Table of change in volume per atom and distance to the site's neighbours for point defects in crystals that contain molybdenum

Here we collect the change in volume per atom and distance to the site's neighbours of 6 point defects in crystals that contain molybdenum. The values come from calculations with PET-OMAD-S, run in UPET.

```
crystal    crystal structure                      defect  change in volume (%)  mean distance to neighbours (Å)
InMo6As                 Pm-3  Si-doped, cell of 32 atoms                  -1.5                            2.717
NbMo3CN3                P3m1   S-doped, cell of 32 atoms                   2.8                            2.322
LiInMo3O8               P3m1  Ta-doped, cell of 26 atoms                   1.0                            2.035
HfMoC                   P3m1   B-doped, cell of 27 atoms                   0.6                            2.231
MoGe2                   Pnma                     12.5% W                   0.1                            2.661
MoSi                   P2_13                    6.25% Ga                   0.4                            2.796
```

The distance to the site's neighbours and the change in volume per atom tend to move in opposite directions. A larger distance to the site's neighbours usually goes with a smaller change in volume per atom. An exception is S-doped NbMo3CN3. Its distance to the site's neighbours of 2.322 Å is larger than the 2.035 Å of Ta-doped LiInMo3O8. Its change in volume per atom of 2.8 % is larger than the 1.0 % of Ta-doped LiInMo3O8. MoSi with 6.25% Ga has the largest distance to the site's neighbours in the table, 2.796 Å. Ta-doped LiInMo3O8 has the smallest, 2.035 Å.